## Selenium vacancies in crystals that contain selenium, calculated defect formation energy and maximum gap near the Fermi level

Calculated values (r2SCAN, VASP) of the defect formation energy and maximum gap near the Fermi level are listed for 10 selenium vacancies in crystals that contain selenium.

```
crystal	crystal structure	defect	defect formation energy (eV)	max. gap near the Fermi level (eV)
LiAsSe2	C2/m	Se vacancy (6-fold site), cell of 31 atoms	0.901	0.354
Zn3Hg3Te2Se3S	P31m	Se vacancy, cell of 35 atoms	1.383	0.983
ZnCd3HgSe5	Cm	Se vacancy (site 6 of 6), cell of 39 atoms	1.803	1.312
InCuSe2	P-4m2	Se vacancy, cell of 31 atoms	2.240	0.440
Zn2InCuSe4	I-42m	Se vacancy, cell of 31 atoms	2.814	1.002
Cd3Hg2Se2S3	R3m	Se vacancy (next to 4 Cd), cell of 39 atoms	2.872	0.485
Cd4SeS3	P3m1	Se vacancy, cell of 31 atoms	2.907	1.467
MgCdSe2	R3m	Se vacancy (next to 3 Cd and 1 Mg), cell of 27 atoms	3.079	2.096
Zn4SeS3	Amm2	Se vacancy, cell of 47 atoms	3.597	2.325
MgSe	rock salt	Se vacancy, cell of 53 atoms	4.486	1.086
```

- Range of the maximum gap near the Fermi level: from 0.354 eV for the Se vacancy in LiAsSe2 to 2.325 eV for the Se vacancy in Zn4SeS3.
- The maximum gap near the Fermi level tends to be larger where the defect formation energy is higher.
- Counterexample: the Se vacancy in Cd3Hg2Se2S3 and the Se vacancy in ZnCd3HgSe5. Defect formation energy: 2.872 eV and 1.803 eV. Maximum gap near the Fermi level: 0.485 eV and 1.312 eV. So the Se vacancy in Cd3Hg2Se2S3 has the higher defect formation energy and yet the smaller maximum gap near the Fermi level.
- A further counterexample is the Se vacancy in InCuSe2 compared with the Se vacancy in Zn3Hg3Te2Se3S. Its defect formation energy is higher (2.240 eV against 1.383 eV), and its maximum gap near the Fermi level is nevertheless smaller (0.440 eV against 0.983 eV).
- The defect formation energy of the Se vacancy in Cd3Hg2Se2S3, 2.872 eV, is close to that of the Se vacancy in Cd4SeS3, 2.907 eV. Their maximum gaps near the Fermi level, 0.485 eV and 1.467 eV, are not.